## The outward shift of the neighbours and defect formation energy of point defects in crystals that contain indium

What follows is a table of outward shift of the neighbours and defect formation energy for 20 point defects in crystals that contain indium, all of it calculated with PBEsol in the unnamed plane-wave code.

```
crystal        crystal structure                                             defect  mean outward shift of neighbours (Å)  defect formation energy (eV)
Y2ScInN4                    C2/m                       In vacancy, cell of 31 atoms                                  0.14                          5.21
AlGaInSb3                   Imm2                In-on-Ga antisite, cell of 30 atoms                                  0.13                          0.06
In4SbAs3                      Cm  Sb-on-As antisite (site 2 of 4), cell of 32 atoms                                  0.12                          0.36
Sc3InN4                     R-3m                       In vacancy, cell of 31 atoms                                  0.10                          4.90
Ga4In3Sb6As                   Cm  As-on-Ga antisite (site 1 of 4), cell of 28 atoms                                  0.09                          1.31
Ga5In2P7                    Imm2   Ga-on-P antisite (site 1 of 4), cell of 28 atoms                                  0.06                          2.08
YAl6GaIn4N12                  P1         N vacancy (site 8 of 12), cell of 23 atoms                                  0.05                          4.63
Sc3Ga2InN6                    Cm          N vacancy (site 2 of 6), cell of 23 atoms                                  0.03                          2.01
Mg2AlIn                     P2/m                       Al vacancy, cell of 31 atoms                                  0.01                          0.53
Al5In2Sb6As                   Cm  In-on-Sb antisite (site 5 of 6), cell of 28 atoms                                 −0.01                          1.83
InCu3O2                     R-3m                        O vacancy, cell of 23 atoms                                 −0.04                          2.08
In2CuAgTe2Se2                 C2                In-on-Te antisite, cell of 32 atoms                                 −0.06                          1.41
In3Te4                     Fd-3m         In vacancy (4-fold site), cell of 27 atoms                                 −0.11                          0.13
ScInCu                  P6_3/mmc                       Cu vacancy, cell of 35 atoms                                 −0.13                          1.06
Ga2In4As3P3                   Cm  Ga-on-In antisite (site 3 of 4), cell of 36 atoms                                 −0.14                         −0.32
AlGaIn3Sb5                   R3m  Ga-on-Sb antisite (site 4 of 5), cell of 40 atoms                                 −0.17                          1.32
AlIn3N4                    P-43m                Al-on-In antisite, cell of 32 atoms                                 −0.21                         −2.60
In5Sb2P3                     R3m          P vacancy (site 3 of 3), cell of 29 atoms                                 −0.30                          2.34
AlIn2SbP2                   Imm2                       Al vacancy, cell of 29 atoms                                 −0.32                          2.60
GaIn3Sb3P                   Pmm2                       Ga vacancy, cell of 31 atoms                                 −0.40                          2.00
```

Knowing the outward shift of the neighbours of a crystal in this table does not help much in guessing its defect formation energy. The outward shifts of the neighbours range from −0.40 Å for the Ga vacancy in GaIn3Sb3P up to 0.14 Å for the In vacancy in Y2ScInN4. On average, the outward shift of the neighbours is −0.22 Å for the 5 crystals that contain phosphorus and 0.00 Å for the rest.